Below are calculated values of surface energy, electron affinity and minimum direct gap for 11 films with (110) faces. The calculations used PBEsol in VASP 6.6.1.

| crystal | crystal structure | film | surface energy (J/m²) | electron affinity (eV) | minimum direct gap (eV) |
|---|---|---|---|---|---|
| AlN(110) | rock salt | 11.5 Å | 3.410 | 3.4 | 1.176 |
| YbH2(110) | Pnma | 4.4 Å | 0.965 | 1.5 | 2.955 |
| PbO2(110) | rutile | 7.1 Å | 0.648 | 7.2 | 0.411 |
| PbTe(110) | rock salt | 11.4 Å | 0.431 | 4.3 | 0.407 |
| ZnS(110) | zinc blende | 3.8 Å | 0.425 | 3.2 | 2.842 |
| RbInS2(110) | I-42d | 7.8 Å | 0.356 | 2.8 | 2.076 |
| InCuTe2(110) | I-42d | 6.6 Å | 0.353 | 4.6 | 0.705 |
| InAgSe2(110) | I-42d | 6.4 Å | 0.327 | 4.4 | 1.350 |
| AgI(110) | rock salt | 12.7 Å | 0.284 | 4.4 | 0.754 |
| Pb2SeS(110) | P4mm | 18.4 Å | 0.256 | 3.7 | 0.751 |
| CsLi2Cl3(110) | Cmcm | 21.9 Å | 0.093 | 1.6 | 5.329 |

The electron affinity is largest for PbO2(110), with 7.2 eV. It is smallest for YbH2(110), with 1.5 eV. The minimum direct gap tends to fall as the electron affinity rises. Some crystals do not follow this.

Compare InAgSe2(110) with Pb2SeS(110). The electron affinity of InAgSe2(110) is larger, at 4.4 eV versus 3.7 eV. Its minimum direct gap, at 1.350 eV versus 0.751 eV, is larger all the same. One more exception comes from InCuTe2(110) and PbTe(110). Although the electron affinity of InCuTe2(110) is larger at 4.6 eV, compared with 4.3 eV for PbTe(110), the minimum direct gap of InCuTe2(110) is larger at 0.705 eV, compared with 0.407 eV for PbTe(110).